# Computed formation energy and volume per atom, crystals of two elements

For 6 crystals of two elements, the table shows formation energy and volume per atom. These are results of LDA calculations run in Quantum ESPRESSO 7.5. The mean atomic mass comes from the formula, not from the calculations.

| crystal | structure | mean atomic mass (u) | formation energy (eV/atom) | volume per atom (Å³) |
|---|---|---|---|---|
| TiMn2 | P6_3/mmc | 53 | -0.338 | 11.828 |
| ScMn2 | P6_3/mmc | 52 | -0.200 | 12.917 |
| V3Pt | Pm-3n | 87 | -0.456 | 13.094 |
| Ag3Au | C2/m | 130 | -0.032 | 16.148 |
| IrS2 | CdI2 type | 85 | -0.487 | 16.242 |
| Ag3Sb | Pmm2 | 111 | 0.088 | 18.165 |

Of the crystals listed, Ag3Sb has the largest volume per atom (18.165 Å³). The smallest belongs to TiMn2 (11.828 Å³). As a rule, though with exceptions, a crystal with a higher mean atomic mass here also has a larger volume per atom. TiMn2 and ScMn2 are an exception. The mean atomic mass of TiMn2, 53 u, exceeds that of ScMn2, 52 u, yet the volume per atom of TiMn2 is smaller: 11.828 Å³ against 12.917 Å³.